Calculated elastic constants C33 of crystals that contain scandium

This table holds elastic constants C33 for 11 crystals that contain scandium. The calculations used LDA as implemented in CP2K. The column with mean atomic mass needs no calculation. The formula fixes it.

| crystal | structure | mean atomic mass (u) | C33 (GPa) |
|---|---|---|---|
| ScAlN2 | R-3m | 25.0 | 536 |
| ScAlN2 | P4/mmm | 25.0 | 428 |
| ScGaN2 | P4/mmm | 35.7 | 364 |
| ScInN2 | P4/mmm | 46.9 | 335 |
| ScInO3 | R3c | 41.6 | 241 |
| Sc2SeO2 | I4/mmm | 40.2 | 201 |
| ScInN2 | P-4m2 | 46.9 | 175 |
| ScBSe3 | I-4m2 | 58.5 | 172 |
| ScAsTe2Se | R3m | 90.8 | 75 |
| ScInGeTe4 | R3m | 106.1 | 59 |
| ScI3 | P-31m | 106.4 | 24 |

In most cases, the crystal with the higher elastic constant C33 has the lower mean atomic mass. Compare ScInN2 (P4/mmm) and Sc2SeO2. ScInN2 (P4/mmm) has a higher elastic constant C33 (335 GPa, against 201 GPa for Sc2SeO2), but a higher mean atomic mass (46.9 u, against 40.2 u). Down the group, the elastic constant C33 falls at each step: ScAlN2 (P4/mmm) 428 GPa, ScGaN2 364 GPa, ScInN2 (P4/mmm) 335 GPa. Of the crystals, 5 contain nitrogen. Their mean elastic constant C33 is 368 GPa, against 129 GPa for the others. In elastic constant C33, ScI3 sits at the bottom with 24 GPa. ScAlN2 (R-3m) sits at the top with 536 GPa.